Crystals that contain niobium: formation energy, density and volume per atom

The formation energy, density and volume per atom given here for 10 crystals that contain niobium are results of MS1 calculations carried out with VASP 6.6.1. Unlike the other values, the mean atomic mass is obtained from the formula alone.

| crystal | structure | formation energy (eV/atom) | density (g/cm³) | volume per atom (Å³) | mean atomic mass (u) |
|---|---|---|---|---|---|
| NbAl5 | R-3c | -0.26 | 3.875 | 16.27 | 37.97 |
| LaNbS4 | C2/c | -1.44 | 4.186 | 23.81 | 60.01 |
| NbMoSi4 | C2/m | -0.32 | 5.956 | 13.99 | 50.20 |
| NbAl | Cmmm | -0.32 | 5.974 | 16.66 | 59.94 |
| Nb2V2Si4As3P | I4mm | -0.47 | 6.107 | 14.86 | 54.65 |
| ZrNbC2 | P-3m1 | -0.71 | 7.164 | 12.06 | 52.04 |
| TaNbCN | P-6m2 | -0.64 | 11.222 | 11.09 | 74.97 |
| TaNb3Rh12 | Im-3m | -0.62 | 12.279 | 14.32 | 105.91 |
| TaNbRh6 | P4/mmm | -0.64 | 12.927 | 14.31 | 111.41 |
| Ta3NbRh12 | Im-3m | -0.65 | 13.577 | 14.30 | 116.92 |

The highest density in the table is found for Ta3NbRh12 (13.577 g/cm³), the lowest for NbAl5 (3.875 g/cm³). Crystals with a higher mean atomic mass tend to have a higher density as well. An exception is LaNbS4: its mean atomic mass is higher than that of ZrNbC2 (60.01 u against 52.04 u), yet its density is lower (4.186 g/cm³ against 7.164 g/cm³). For LaNbS4, heavier atoms are combined with a lower density than for ZrNbC2. The explanation lies in the volume per atom, which is 23.81 Å³ for LaNbS4 and only 12.06 Å³ for ZrNbC2. Averaged over the 4 crystals that contain tantalum, the density is 12.501 g/cm³. Over the other crystals it is 5.544 g/cm³.